**Data for crystals that contain strontium: density of states near the Fermi level, Fermi velocity and volume per atom**

For each of 6 crystals that contain strontium, the table gives the density of states near the Fermi level, Fermi velocity and volume per atom as calculated with PBEsol in VASP.

| crystal | structure | DOS within 0.2 eV of the Fermi level (states/eV per atom) | mean Fermi velocity (×10⁵ m/s) | volume per atom (Å³) |
|---|---|---|---|---|
| SrMg | CsCl type | 0.87 | 4.7 | 35.267 |
| SrZrAs2 | R-3m | 0.18 | 6.0 | 24.098 |
| SrPtSb | P-6m2 | 0.48 | 6.2 | 26.171 |
| SrHfSb2 | R-3m | 0.23 | 6.3 | 28.873 |
| SrCuO2 | P4/mmm | 0.18 | 6.7 | 13.015 |
| SrCdCuPd | F-43m | 0.38 | 8.5 | 20.185 |

Crystals with a higher density of states near the Fermi level tend to have a larger volume per atom. Counter to this, SrPtSb combines a higher density of states near the Fermi level than SrHfSb2 (0.48 states/eV per atom against 0.23 states/eV per atom) with a smaller volume per atom (26.171 Å³ against 28.873 Å³).